The table below lists the surface energy, mean nearest-neighbour distance and work function of 8 films that contain germanium, all calculated with PBE in GPAW.

| crystal | crystal structure | film | surface energy (J/m²) | mean nearest-neighbour distance (Å) | work function (eV) |
|---|---|---|---|---|---|
| LiBe2GePb(100) | P4/nmm | 5.9 Å | 0.5 | 2.417 | 3.97 |
| SiGeC(11-20) | P3m1 | 5.0 Å | 0.8 | 1.852 | 4.64 |
| HfTiSi2Ge2(100) | C2 | 4.4 Å | 1.3 | 2.555 | 4.24 |
| WMoSi2Ge2(100) | C2/m | 16.2 Å | 1.9 | 2.626 | 4.47 |
| Re2SiGe(100) | P2_1 | 9.7 Å | 1.9 | 2.480 | 4.46 |
| TiPtGe(110) | half-Heusler | 6.4 Å | 1.9 | 2.542 | 4.28 |
| WMoSi3Ge(010) | Amm2 | 9.2 Å | 2.0 | 2.548 | 4.31 |
| Hf3Ge2(100) | P4/mbm | 7.2 Å | 2.1 | 2.720 | 3.89 |

For the mean nearest-neighbour distance, the extremes are Hf3Ge2(100) (2.720 Å) and SiGeC(11-20) (1.852 Å), the former being the largest and the latter the smallest. There is a tendency, rather than a strict rule, for a higher surface energy to accompany a larger mean nearest-neighbour distance. The trend does not hold for Re2SiGe(100) and HfTiSi2Ge2(100). Although the surface energy of Re2SiGe(100) is higher (1.9 J/m² against 1.3 J/m²), its mean nearest-neighbour distance of 2.480 Å is smaller than the 2.555 Å of HfTiSi2Ge2(100). A further exception is WMoSi3Ge(010), which has a higher surface energy than WMoSi2Ge2(100) (2.0 J/m² compared with 1.9 J/m²) but a smaller mean nearest-neighbour distance (2.548 Å compared with 2.626 Å).